**Table of distance to the site's neighbours and change in volume per atom for point defects in crystals that contain magnesium**

This table holds calculated distance to the site's neighbours and change in volume per atom for 14 point defects in crystals that contain magnesium. The method was MACE-MPA-0, run in MACE.

```
crystal    crystal structure                                                             defect  mean distance to neighbours (Å)  change in volume (%)
MgZnGeO4                C2/m                                                            6.25% N                             1.75                   0.4
MgTi2O5                 Cmcm                                          V-doped, cell of 48 atoms                             1.99                  -0.1
Mg5Zn2O7                R-3m                                                           6.67% Al                             1.99                   0.7
MgZnO2                  P3m1                                                           16.7% Mn                             2.06                   1.1
Mg4CoO5                 R-3m                                                            6.67% N                             2.12                  -0.5
MgSiO3                  C2/c                                         Zn-doped, cell of 40 atoms                             2.16                   0.6
MgZnAl4O8              F-43m                                         Pb-doped, cell of 28 atoms                             2.23                   6.1
Lu2MgS4               spinel                                         Ga-doped, cell of 28 atoms                             2.42                  -0.8
MgZn2Se3                P3m1                                         Al-doped, cell of 24 atoms                             2.46                  -0.7
MgF2                P4_2/mnm  Se-doped, −1% biaxial strain in the (001) plane, cell of 24 atoms                             2.59                   6.3
MgAl2C2                P-3m1                                         Li-doped, cell of 45 atoms                             2.67                   0.2
MgPbSeS                P-6m2                   25% Al, +1.6% biaxial strain in the (0001) plane                             2.74                   1.5
Mg3InAg4                R-3m                                         Li-doped, cell of 32 atoms                             3.08                   0.1
Ba2MgGa7               P-4m2                                                             10% La                             3.51                  -1.2
```

Knowing the distance to the site's neighbours of a crystal in this table says little about its change in volume per atom. Split the table in two. The 7 crystals that contain oxygen average 2.04 Å in distance to the site's neighbours. The others average 2.78 Å. For Ba2MgGa7 with 10% La, the distance to the site's neighbours is 3.51 Å. No other crystal here reaches that. At the other end stands MgZnGeO4 with 6.25% N, with 1.75 Å.